### Crystals of space group P-43m: minimum optical phonon frequency and mean nearest-neighbour distance

Here you find calculated minimum optical phonon frequency and mean nearest-neighbour distance for 7 crystals of space group P-43m. The method is PBEsol, and the program is SIESTA.

```json
[
  {"crystal": "Sc3AlN4", "min. optical phonon at Γ (cm⁻¹)": 218.24, "mean nearest-neighbour distance (Å)": 2.002},
  {"crystal": "Al4Sb3N", "min. optical phonon at Γ (cm⁻¹)": 64.28, "mean nearest-neighbour distance (Å)": 2.253},
  {"crystal": "Ga4Sb3N", "min. optical phonon at Γ (cm⁻¹)": 50.74, "mean nearest-neighbour distance (Å)": 2.295},
  {"crystal": "SiGe7", "min. optical phonon at Γ (cm⁻¹)": 65.72, "mean nearest-neighbour distance (Å)": 2.446},
  {"crystal": "In4Sb3N", "min. optical phonon at Γ (cm⁻¹)": 38.39, "mean nearest-neighbour distance (Å)": 2.481},
  {"crystal": "Cd4TeSe3", "min. optical phonon at Γ (cm⁻¹)": 35.95, "mean nearest-neighbour distance (Å)": 2.673},
  {"crystal": "In4Sb3P", "min. optical phonon at Γ (cm⁻¹)": 40.67, "mean nearest-neighbour distance (Å)": 2.693}
]
```

Sc3AlN4 has the smallest mean nearest-neighbour distance of all entries. In4Sb3P has the largest mean nearest-neighbour distance. As a rule, a larger mean nearest-neighbour distance comes with a lower minimum optical phonon frequency. There may be exceptions. Compare SiGe7 (mean nearest-neighbour distance 2.446 Å, minimum optical phonon frequency 65.72 cm⁻¹) with Al4Sb3N (mean nearest-neighbour distance 2.253 Å, minimum optical phonon frequency 64.28 cm⁻¹). SiGe7 has the larger mean nearest-neighbour distance, yet the higher minimum optical phonon frequency.